Computed maximum atomic spin moment and gap between filled and empty levels of point defects in crystals that contain boron

The table lists 16 point defects in crystals that contain boron with their maximum atomic spin moment and gap between filled and empty levels. All values were calculated with r2SCAN in VASP. Before these calculations, all structures were relaxed with PBE.

\begin{tabular}{lrrrr}
\hline
crystal & crystal structure & defect & max. spin moment of an atom (μB) & gap between filled and empty levels (eV) \\
\hline
Mg2B2O5 & P-1 & 5\% N & 0.59 & 2.12 \\
AlBO3 & R-3c & Hg-doped, cell of 40 atoms & 0.20 & 0.00 \\
Ca3BN3 & P4/mmm & Ca vacancy (6-fold site), cell of 27 atoms & 0.35 & 0.00 \\
GaBO3 & R-3c & 16.7\% N & 0.61 & 1.66 \\
B2SbAs & P-4m2 & Sb vacancy, cell of 31 atoms & 0.20 & 0.00 \\
GaIn2B3P3N3 & P31m & P interstitial, cell of 37 atoms & 0.20 & 0.00 \\
Al3B3AsP5 & Pmm2 & P vacancy (site 2 of 3), cell of 23 atoms & 0.17 & 0.00 \\
B5AsP2N2 & Cm & As vacancy, cell of 39 atoms & 0.29 & 0.34 \\
AlBN2 & Cm & B interstitial, cell of 33 atoms & 0.25 & 0.69 \\
YFe3B4O12 & R32 & 8.33\% N & 4.20 & 0.58 \\
AlB5N6 & P31m & B vacancy (site 2 of 2), cell of 35 atoms & 0.52 & 0.91 \\
AlB2N3 & Cmc2\_1 & N interstitial, cell of 49 atoms & 0.50 & 1.48 \\
Al5BN6 & R3 & B vacancy, cell of 47 atoms & 0.45 & 0.95 \\
BPO4 & I-4 & Sn-doped, cell of 30 atoms & 0.15 & 0.02 \\
Al3GaB2N6 & Cm & Al vacancy (site 2 of 3), cell of 35 atoms & 0.57 & 0.30 \\
Sr2MgB2O6 & C2/m & 25\% Ge & 0.29 & 0.94 \\
\hline
\end{tabular}

The gap between filled and empty levels and the maximum atomic spin moment tend to rise together. Where the gap between filled and empty levels is larger, the maximum atomic spin moment is mostly larger too. The N interstitial in AlB2N3 and YFe3B4O12 with 8.33% N form an exception. The gap between filled and empty levels of the N interstitial in AlB2N3 is 1.48 eV, against 0.58 eV for YFe3B4O12 with 8.33% N. The maximum atomic spin moment of the N interstitial in AlB2N3 is 0.50 μB, which is smaller than the 4.20 μB of YFe3B4O12 with 8.33% N. Among the crystals, 4 contain phosphorus. Their mean gap between filled and empty levels is 0.09 eV, against 0.80 eV for the rest.